Table of minimum optical phonon frequency and mean nearest-neighbour distance for crystals that contain sulfur

Listed here are minimum optical phonon frequency and mean nearest-neighbour distance for 8 crystals that contain sulfur. They were obtained from calculations with SIESTA 5.4.2 at the LDA level. Unlike the other columns, the mean atomic mass is obtained from the formula and not computed.

<table>
<tr><th>crystal</th><th>structure</th><th>mean atomic mass (u)</th><th>min. optical phonon at Γ (cm⁻¹)</th><th>mean nearest-neighbour distance (Å)</th></tr>
<tr><td>CaMgS2</td><td>P4/mmm</td><td>32.1</td><td>113.78</td><td>2.6962</td></tr>
<tr><td>Cu2ZnSnS4</td><td>I-4</td><td>54.9</td><td>76.56</td><td>2.2823</td></tr>
<tr><td>Hg4TeSe2S</td><td>P3m1</td><td>140.0</td><td>14.31</td><td>2.6185</td></tr>
<tr><td>ZrS</td><td>WC type</td><td>61.6</td><td>323.39</td><td>2.5989</td></tr>
<tr><td>Li3TaS4</td><td>P-43m</td><td>41.3</td><td>76.95</td><td>2.3391</td></tr>
<tr><td>HgPbS2</td><td>R-3m</td><td>118.0</td><td>67.11</td><td>2.7755</td></tr>
<tr><td>Sn3Se5S</td><td>P31m</td><td>87.0</td><td>46.64</td><td>2.6725</td></tr>
<tr><td>TaSbS4</td><td>Cm</td><td>71.8</td><td>46.07</td><td>2.4634</td></tr>
</table>

There is a tendency for the minimum optical phonon frequency to be lower in crystals whose mean atomic mass is higher, with some exceptions. A counterexample is ZrS against Li3TaS4: its mean atomic mass is higher (61.6 u against 41.3 u), but its minimum optical phonon frequency of 323.39 cm⁻¹ is higher than the 76.95 cm⁻¹ of Li3TaS4.

Another case: with mean atomic mass values of 118.0 u for HgPbS2 and 71.8 u for TaSbS4, HgPbS2 has the higher mean atomic mass, while its minimum optical phonon frequency of 67.11 cm⁻¹ is higher than the value of 46.07 cm⁻¹ found for TaSbS4. The minimum optical phonon frequency ranges from 14.31 cm⁻¹ for Hg4TeSe2S to 323.39 cm⁻¹ for ZrS.